# Calculated longitudinal speed of sound, elastic constant C13 and bulk modulus for crystals that contain zirconium

Here are 14 crystals that contain zirconium with their longitudinal speed of sound, elastic constant C13 and bulk modulus, calculated with SevenNet-0 using SevenNet 0.13.0.

```
crystal              longitudinal speed of sound (km/s)  C13 (GPa)  bulk modulus (GPa)
ZrSi2C3 (P3m1)                                     8.07        116               192.9
CaZrO2F2 (R3m)                                     6.74         83               124.1
ZrMo3N4 (P-6m2)                                    6.60        263               295.3
Sr2ZrTaO6 (P4/mmm)                                 6.32         84               160.0
ZrCo6Si3Ge3 (P-6m2)                                6.18        147               203.6
Ba2ZrRuO6 (P4/mmm)                                 6.18         97               149.2
ZrTaVN3 (P-6)                                      5.99        198               239.8
Ba3Zr2O7 (I4/mmm)                                  5.84         68               115.7
ZrHf3Mo2N6 (R3)                                    5.81        184               246.5
Sr3ZrOsO7 (I4mm)                                   5.75         91               130.7
Zr2TeN (P4/mmm)                                    5.65         61               143.0
Ce2ZrS6 (P-3m1)                                    4.80         70                79.8
ZrHf4Al3 (P-6m2)                                   3.96         99               110.4
ZrHfSnSe6 (P3m1)                                   3.56         51                60.5
```

On the whole, the elastic constant C13 rises with the bulk modulus in this table. Against this, Zr2TeN has a higher bulk modulus than ZrHf4Al3 (143.0 GPa against 110.4 GPa), while its elastic constant C13 is lower: 61 GPa against 99 GPa.